## Calculated band gap, electron affinity and ionisation energy for a set of films with (110) faces

The band gap, electron affinity and ionisation energy of 7 films with (110) faces were determined by LDA calculations in SIESTA 5.4.2 and are presented below. The crystal structures were relaxed beforehand with PBEsol.

```
crystal,crystal structure,film,band gap (eV),electron affinity (eV),ionisation energy (eV)
Y2Si2O7(110),C2/m,10.7 Å,4.29,2.232,6.5
In2AsP(110),I-42d,4.2 Å,1.64,3.681,5.3
BeTe(110),zinc blende,7.9 Å,1.86,3.718,5.6
GaSb(110),zinc blende,4.3 Å,0.97,3.922,4.9
SiO2(110),rutile,11.8 Å,3.83,4.456,8.3
TaNO(110),C2/m,11.1 Å,2.05,4.562,6.6
TlCuSe2(110),I-42d,8.3 Å,0.25,4.855,5.1
```

A larger band gap is, for the most part, accompanied by a higher ionisation energy. One departure from the trend concerns Y2Si2O7(110) and SiO2(110): the band gap of Y2Si2O7(110) is larger (4.29 eV versus 3.83 eV), yet its ionisation energy (6.5 eV) is lower than that of SiO2(110) (8.3 eV). Averaged over the 3 crystals that contain oxygen, the ionisation energy is 7.1 eV. The other crystals average 5.2 eV. Among the crystals considered, SiO2(110) has the highest ionisation energy (8.3 eV), while GaSb(110) has the lowest (4.9 eV).